# Net spin moment per atom and density of states near the Fermi level of films with (11-20) faces

The table below lists the net spin moment per atom and density of states near the Fermi level of 12 films with (11-20) faces, all calculated with PBE in SIESTA. The crystal structures used here had been relaxed beforehand with PBEsol.

```
crystal          crystal structure                    film  net moment per atom (μB)  DOS within 0.2 eV of the Fermi level (states/eV per atom)
MnSb(11-20)                      –  8 Å, Mn at the surface                      1.62                                                       0.57
Zr3VW2C6(11-20)                  –   9 Å, V at the surface                      0.07                                                       0.36
CoAg(11-20)                WC type                   8.0 Å                      0.85                                                       1.03
FePd(11-20)                   R-3m                   6.7 Å                      1.66                                                       0.90
CoRh(11-20)                WC type                   3.9 Å                      1.41                                                       1.37
CoPt(11-20)                WC type                   6.7 Å                      1.16                                                       1.34
Sc2V(11-20)                  P-6m2                   7.0 Å                      0.64                                                       1.17
CoPd(11-20)                WC type                   9.3 Å                      1.12                                                       1.22
NiCu3(11-20)                  R-3m                   7.5 Å                      0.09                                                       0.59
Cr3Te2Se(11-20)              P-6m2                   3.8 Å                      2.00                                                       0.32
MnPtSb2(11-20)                   –  8 Å, Pt at the surface                      0.60                                                       0.57
FeNi(11-20)                   R-3m                   3.7 Å                      1.78                                                       1.20
```

If we sort the crystals by density of states near the Fermi level, their net spin moment per atom follows no clear pattern. The density of states near the Fermi level is highest for CoRh(11-20), at 1.37 states/eV per atom, and lowest for Cr3Te2Se(11-20), at 0.32 states/eV per atom. Of the crystals in the table, 4 contain cobalt. Their mean density of states near the Fermi level is 1.24 states/eV per atom, while that of the others is 0.71 states/eV per atom.